## Calculated band gaps for crystals of space group Amm2

Calculations with LDA in GPAW give the band gaps shown here. The set holds 9 crystals of space group Amm2. Each crystal structure was first relaxed with HSE06, then used in these calculations. One column is different. The mean atomic mass comes from the formula, not from the calculations.

\begin{tabular}{lrr}
\hline
crystal & mean atomic mass (u) & band gap (eV) \\
\hline
Zn4AlGaAg2Se8 & 75.36 & 0.657 \\
B8SbAsP6 & 29.31 & 0.995 \\
VTlF8 & 40.73 & 1.577 \\
Li8SnPbO8 & 28.30 & 1.966 \\
BaTiO3 & 46.64 & 2.313 \\
Li8ZrSnO8 & 21.86 & 3.258 \\
Li8GeSnO8 & 20.83 & 3.280 \\
Li8SiSnO8 & 18.35 & 3.387 \\
Li8TiSnO8 & 19.45 & 3.469 \\
\hline
\end{tabular}

Compare the two ends. Li8TiSnO8 shows the largest band gap, 3.469 eV. Zn4AlGaAg2Se8 shows the smallest band gap, 0.657 eV. Band gap and mean atomic mass tend to move in opposite directions. Where the band gap is larger, the mean atomic mass is mostly lower.

One exception is BaTiO3 compared with B8SbAsP6. The band gap of BaTiO3 is larger (2.313 eV against 0.995 eV). Its mean atomic mass, 46.64 u, is still higher than the 29.31 u of B8SbAsP6. A mean band gap of 2.946 eV holds for the 6 crystals that contain oxygen. The remaining crystals average 1.076 eV.

Keep in mind that LDA band gaps usually come out smaller than measured band gaps.